PBEsol calculations with VASP were performed for 9 point defects in crystals that contain nitrogen, and the resulting outward shift of the neighbours and defect formation energy are given in the table.

| crystal | crystal structure | defect | mean outward shift of neighbours (Å) | defect formation energy (eV) |
|---|---|---|---|---|
| Y2Sc2AlN5 | R3m | Y vacancy (site 1 of 2), cell of 29 atoms | 0.16 | 8.555 |
| InN | wurtzite | In vacancy, cell of 35 atoms | 0.22 | 6.497 |
| ZrTiN2 | P4/mmm | Zr vacancy, +1.5% biaxial strain in the (001) plane, cell of 31 atoms | 0.01 | 4.361 |
| Zr5CN4 | C2/m | N vacancy (site 2 of 2), cell of 29 atoms | 0.08 | 3.446 |
| TaN | WC type | N vacancy, −1% biaxial strain in the (0001) plane, cell of 35 atoms | 0.01 | 2.461 |
| YInN2 | P4/mmm | N vacancy (next to 2 In and 4 Y), cell of 31 atoms | 0.03 | 2.123 |
| Hf8N5 | P-4m2 | Hf vacancy (site 4 of 4), cell of 25 atoms | 0.03 | 1.308 |
| ZnGeN2 | P3m1 | Zn-on-Ge antisite, cell of 36 atoms | 0.12 | 0.401 |
| ScN | rock salt | N vacancy, cell of 53 atoms | 0.08 | -0.772 |

The upper end of the defect formation energy range is occupied by the Y vacancy in Y2Sc2AlN5 (8.555 eV) and the lower end by the N vacancy in ScN (-0.772 eV). Within this table, the outward shift of the neighbours shows no systematic dependence on the defect formation energy.

The defects considered are neutral, and the pure elements serve as reference for the exchanged atoms in their energies.